The table lists the density and volume per atom of 9 crystals that contain thallium, as calculated with PBEsol in VASP. No calculation is required for the mean atomic mass, which is determined by the formula.

```
crystal           structure  mean atomic mass (u)  density (g/cm³)  volume per atom (Å³)
TlSnCl3    cubic perovskite                 85.89            4.355                  32.8
TlBiSe2                R-3m                142.83            8.235                  28.8
MgTlBr5              P4/mmm                 89.74            5.491                  27.1
GaInTlAs3            C222_1                102.28            6.307                  26.9
YTl               CsCl type                146.64            9.344                  26.1
LaTlS2               P4/mmm                101.85            6.568                  25.8
CsTl2H3                Cmmm                 90.78            6.647                  22.7
Tl2PtS3                  C2                116.67            8.826                  21.9
Tl2BiN3                Imm2                109.96            9.902                  18.4
```

The volume per atom is mostly smaller where the density is higher. Against this trend, the volume per atom of TlBiSe2 (28.8 Å³) is larger than that of GaInTlAs3 (26.9 Å³), even though the density of TlBiSe2 (8.235 g/cm³) is higher than that of GaInTlAs3 (6.307 g/cm³). Density is given by the mean atomic mass divided by the volume per atom. For TlBiSe2, the larger volume per atom is more than offset by a mean atomic mass of 142.83 u, against 102.28 u for GaInTlAs3, so TlBiSe2 is denser than GaInTlAs3. The volume per atom ranges from 18.4 Å³ for Tl2BiN3 to 32.8 Å³ for TlSnCl3.